Calculated values (r2SCAN, the unnamed code) of the mean nearest-neighbour distance and formation energy are tabulated for 9 crystals of three elements.

```
crystal,structure,mean nearest-neighbour distance (Å),formation energy (eV/atom)
CdCN2,R-3m,1.51,-0.05
Nb2AlC,R3m,2.35,-0.62
InMo3Te3,P6_3/m,2.85,-0.30
TaAl6W,Cmmm,2.70,-0.25
RuMoSi4,P4/mmm,2.48,-0.22
Si5GeSn2,Cm,2.45,0.13
Ti6NO2,P-31m,2.07,-1.80
Ti4Co7Ge6,Im-3m,2.44,-0.44
ZnMoN2,P-6m2,2.10,-0.07
```

The formation energy does not follow the mean nearest-neighbour distance in any clear way here.